For 8 films that contain copper, the table shows mean nearest-neighbour distance and surface energy. These are results of SevenNet-0 calculations run in SevenNet.

\begin{tabular}{lrrrr}
\hline
crystal & crystal structure & film & mean nearest-neighbour distance (Å) & surface energy (J/m²) \\
\hline
CuO(101) & P4\_2/mmc & 12.6 Å & 1.91 & 0.602 \\
LaCuO2(11-20) & R-3m & 7.6 Å & 1.92 & 0.637 \\
NiCu(11-20) & WC type & 6.2 Å & 2.40 & 1.702 \\
NiCu3(11-20) & R-3m & 5.0 Å & 2.43 & 1.636 \\
Al2CoCu(110) & P4/mmm & 8.0 Å & 2.45 & 1.336 \\
Al4CuRu(100) & P4/nmm & 10.3 Å & 2.47 & 1.111 \\
Ni3CuSn2(11-20) & P-6m2 & 4.3 Å & 2.54 & 0.644 \\
Al3Cu(111) & Cu3Au type & 4.5 Å & 2.60 & 0.675 \\
\hline
\end{tabular}

Of the crystals listed, NiCu(11-20) has the highest surface energy (1.702 J/m²). The lowest belongs to CuO(101) (0.602 J/m²). Knowing the surface energy of a crystal in this table says little about its mean nearest-neighbour distance.

For LaCuO2(11-20) and Ni3CuSn2(11-20) the surface energy is nearly equal, 0.637 J/m² against 0.644 J/m², whilst the mean nearest-neighbour distance is 1.92 Å against 2.54 Å. Taking the 3 crystals that contain nickel, the surface energy averages 1.327 J/m², against 0.872 J/m² for the remainder.